Point defects in crystals that contain aluminium, calculated gap between filled and empty levels and defect formation energy

Listed are 17 point defects in crystals that contain aluminium with their gap between filled and empty levels and defect formation energy, as calculated with PBEsol in Quantum ESPRESSO 7.5.

```
crystal      crystal structure                                                                               defect  gap between filled and empty levels (eV)  defect formation energy (eV)
AlGaO3                     R3c                                                  Al-on-Ga antisite, cell of 40 atoms                                      4.01                         -2.87
Al2PN                      R3m                                     P-on-Al antisite (4-fold site), cell of 28 atoms                                      0.00                          1.65
AlGa5As4P2                  R3                                           P vacancy (next to 4 Ga), cell of 23 atoms                                      0.00                          3.32
AlGaSbP                   Pmm2                                                  Sb-on-Ga antisite, cell of 32 atoms                                      0.07                          1.63
AlGa5P6                     Pm                                                    Ga interstitial, cell of 25 atoms                                      0.00                          3.44
Al2GaIn3Sb6              P-4m2                                                         Al vacancy, cell of 23 atoms                                      0.00                          2.21
Al2In2BAs5                  Cm                                    As-on-Al antisite (site 2 of 2), cell of 30 atoms                                      0.07                          2.11
AlIn4Sb3As2                R3m                          Sb-on-As antisite (next to 3 Al and 1 In), cell of 30 atoms                                      0.00                          0.10
GaAlAs2                     Cm  As vacancy (site 1 of 4), −0.8% biaxial strain in the (100) plane, cell of 31 atoms                                      0.00                          3.19
YAl2InN4                  P3m1            In interstitial, +3% biaxial strain in the (0001) plane, cell of 33 atoms                                      0.00                          4.04
GaAlP2                    P3m1                                                   P-on-Ga antisite, cell of 36 atoms                                      0.26                          2.47
ScAl3Ga4N8                  Pm                                           Al vacancy (site 3 of 3), cell of 31 atoms                                      0.10                          8.99
AlGaInAs3                   Pm                                           As vacancy (site 2 of 6), cell of 23 atoms                                      0.00                          2.92
AlIn5N6                   P3m1                                    Al-on-In antisite (site 5 of 5), cell of 36 atoms                                      0.04                         -2.68
Al2B3PN4                    Cm                                            N vacancy (next to 4 B), cell of 29 atoms                                      0.00                          4.70
AlGa3P2N2                 P3m1                                           N vacancy (next to 4 Ga), cell of 31 atoms                                      0.00                          1.92
ZnAl2O4                 spinel                                                  Al-on-Zn antisite, cell of 28 atoms                                      0.00                         -0.27
```

The Al vacancy in ScAl3Ga4N8 has the highest defect formation energy in the table, 8.99 eV. The lowest defect formation energy, -2.87 eV, belongs to the Al-on-Ga antisite in AlGaO3. The defect formation energy varies without clear regard to the gap between filled and empty levels.